### Calculated maximum shift of a host atom and outward shift of the neighbours of point defects in crystals that contain arsenic

We calculated the maximum shift of a host atom and outward shift of the neighbours of 12 point defects in crystals that contain arsenic with PBEsol, using VASP. The values are collected below.

```
crystal	crystal structure	defect	max. shift of a host atom (Å)	mean outward shift of neighbours (Å)
BaRh2AsP	I4mm	Ba vacancy, cell of 24 atoms	0.19	0.0
NiIrAs	P4/nmm	As-on-Ir antisite, cell of 24 atoms	0.28	0.0
Al5As4P	Cm	As vacancy (site 4 of 4), cell of 29 atoms	0.50	-0.3
AlIn2Sb2As	P3m1	In-on-Al antisite, cell of 24 atoms	0.13	0.1
In2SbAs	R3m	In vacancy (next to 1 As and 3 Sb), cell of 27 atoms	0.62	-0.6
GaIn5As5P	P3m1	As vacancy (site 5 of 5), cell of 35 atoms	0.46	-0.4
Al3As2P	I-4m2	As vacancy, cell of 53 atoms	0.36	-0.2
CdPd5As	P4/mmm	Pd-on-As antisite, cell of 28 atoms	0.08	0.1
AlGaSbAs	Pm	As-on-Sb antisite (site 3 of 4), cell of 32 atoms	0.17	-0.1
GaIn2Sb2As	Pmn2_1	In-on-Ga antisite, cell of 24 atoms	0.14	0.1
In3SbAs2	P3m1	Sb vacancy, cell of 23 atoms	0.47	-0.2
AlInAs2	P-4m2	As vacancy, +2.4% biaxial strain in the (001) plane, cell of 31 atoms	0.55	-0.1
```

The In vacancy in In2SbAs has the largest maximum shift of a host atom, at 0.62 Å. The Pd-on-As antisite in CdPd5As has the smallest, at 0.08 Å. Sorting by outward shift of the neighbours roughly reverses the order by maximum shift of a host atom: a larger outward shift of the neighbours mostly goes with a smaller maximum shift of a host atom. The tendency does not hold for the As vacancy in AlInAs2 and the As vacancy in GaIn5As5P. With an outward shift of the neighbours of -0.1 Å against -0.4 Å, the As vacancy in AlInAs2 still has a maximum shift of a host atom of 0.55 Å, which is larger than the 0.46 Å of the As vacancy in GaIn5As5P. The As-on-Ir antisite in NiIrAs and the As-on-Sb antisite in AlGaSbAs form a further exception. The As-on-Ir antisite in NiIrAs's outward shift of the neighbours is larger, at 0.0 Å against -0.1 Å, and still its maximum shift of a host atom is larger: 0.28 Å against 0.17 Å for the As-on-Sb antisite in AlGaSbAs.